**Computed Young's modulus, bulk modulus, band gap and Debye temperature of crystals of space group P-43m**

Each row holds one of 19 crystals of space group P-43m. The columns give the Young's modulus, bulk modulus, band gap and Debye temperature, calculated with r2SCAN in the unnamed plane-wave code.

| crystal | Young's modulus (GPa) | bulk modulus (GPa) | band gap (eV) | elastic Debye temperature (K) |
|---|---|---|---|---|
| Ge3As4 | 88.01 | 55 | 0.4 | 300.37 |
| Zr3TiNi4Ge4 | 222.74 | 151 | 0.8 | 458.28 |
| Ti4NiPt3Ge4 | 190.44 | 164 | 0.8 | 364.51 |
| V4Fe4BiSb3 | 158.83 | 169 | 0.6 | 347.24 |
| Ti4Ni3PtGe4 | 216.32 | 161 | 0.4 | 443.72 |
| YSc3Pt4Bi4 | 123.76 | 106 | 0.0 | 242.76 |
| Ge3Sn5 | 78.78 | 51 | 0.0 | 253.23 |
| Ge5Sn3 | 94.47 | 57 | 0.0 | 290.51 |
| Cu4SO | 7.45 | 96 | 1.5 | 93.41 |
| V4Fe4Bi3Sb | 111.81 | 158 | 0.6 | 268.07 |
| SnC7 | 488.47 | 277 | 1.6 | 1021.96 |
| Al3InN4 | 265.87 | 191 | 3.0 | 705.62 |
| BeCu3S4 | 89.03 | 93 | 0.0 | 372.63 |
| GaIn3As4 | 81.89 | 61 | 0.2 | 267.23 |
| ZnCd3O4 | 57.43 | 117 | 0.2 | 242.66 |
| Cd3HgTe4 | 37.65 | 40 | 0.7 | 153.71 |
| Zn3CdO4 | 87.83 | 138 | 0.7 | 328.75 |
| CrReO4 | 42.68 | 88 | 0.2 | 222.34 |
| Si7Ge | 163.05 | 94 | 0.6 | 597.24 |

The Debye temperature and the Young's modulus tend to rise together. Where the Debye temperature is higher, the Young's modulus is mostly higher too. Zn3CdO4 and YSc3Pt4Bi4 form an exception. The Debye temperature of Zn3CdO4 is 328.75 K, against 242.76 K for YSc3Pt4Bi4. The Young's modulus of Zn3CdO4 is 87.83 GPa, which is lower than the 123.76 GPa of YSc3Pt4Bi4. A mean Young's modulus of 48.85 GPa holds for the 4 crystals that contain oxygen. The remaining crystals give a mean of 160.74 GPa. SnC7 has the highest Young's modulus, with 488.47 GPa. Cu4SO has the lowest, with 7.45 GPa.